### Crystals that contain aluminium: formation energy, density and volume per atom

For 8 crystals that contain aluminium we have calculated the formation energy, density and volume per atom with SevenNet-l3i5, using SevenNet, and the results are collected in the following table. The mean atomic mass in the table is not a result of the calculations but follows directly from the formula.

```
crystal            mean atomic mass (u)  formation energy (eV/atom)  density (g/cm³)  volume per atom (Å³)
Al2GaBi3 (Imm2)                   125.1                        0.06              6.2                  33.8
AlCu6Ge (Pmm2)                     60.1                       −0.11              7.9                  12.6
Al3GaSb2P2 (R3m)                   57.0                       −0.30              3.7                  25.3
EuAl3Ga (I-4m2)                    60.5                       −0.34              4.7                  21.5
Al6CoCu4Rh (P2/m)                  48.2                       −0.34              5.8                  13.7
Al4CuRh (P4/mmm)                   45.7                       −0.44              4.5                  16.9
LaYAl2S6 (R32)                     47.4                       −1.48              3.9                  20.3
Sc3AlN4 (R-3m)                     27.2                       −1.72              4.2                  10.8
```

Of the crystals in the table, Al2GaBi3 has the highest formation energy, 0.06 eV/atom, and Sc3AlN4 the lowest, −1.72 eV/atom. We can see a general tendency here: where the mean atomic mass is higher, the formation energy is mostly higher as well. Looking closely, EuAl3Ga and Al3GaSb2P2 do not fit the pattern. The mean atomic mass is 60.5 u for EuAl3Ga and 57.0 u for Al3GaSb2P2, while the formation energy is −0.34 eV/atom for EuAl3Ga and −0.30 eV/atom for Al3GaSb2P2, so the formation energy of EuAl3Ga is lower.